## Calculated minimum optical phonon frequency and band gap of crystals of space group I4_1/amd

Using the unnamed code at the PBEsol level, we calculated the minimum optical phonon frequency and band gap of 13 crystals of space group I4_1/amd. The results are tabulated below.

| crystal | min. optical phonon at Γ (cm⁻¹) | band gap (eV) |
|---|---|---|
| CaAg2O2 | -131 | 1.4 |
| HfSiSe4 | -42 | 0.7 |
| SrAg2O2 | 17 | 1.5 |
| BaAg2O2 | 32 | 1.9 |
| La2BiTe | 47 | 0.0 |
| SrCu2O2 | 52 | 1.7 |
| ThGa2 | 55 | 0.0 |
| ZnCu2O4 | 86 | 0.3 |
| ZrSiO4 | 129 | 4.7 |
| MgHfN2 | 132 | 0.6 |
| NbBO4 | 141 | 2.8 |
| SnO2 | 144 | 1.5 |
| HfNbC2 | 174 | 0.0 |

In this table, the minimum optical phonon frequency and the band gap show no clear relationship. The 3 crystals that contain silver have a mean minimum optical phonon frequency of -27 cm⁻¹, compared with 92 cm⁻¹ for the rest. HfNbC2 tops the table for minimum optical phonon frequency with 174 cm⁻¹, while CaAg2O2 comes last with -131 cm⁻¹. Along CaAg2O2 -131 cm⁻¹, SrAg2O2 17 cm⁻¹, BaAg2O2 32 cm⁻¹, one element moves down its group and the minimum optical phonon frequency grows at each step.

With PBEsol, calculated band gaps tend to fall below the measured values. By convention, imaginary phonon frequencies are reported here with a minus sign. Their presence shows that the structure, as it stands, is not stable.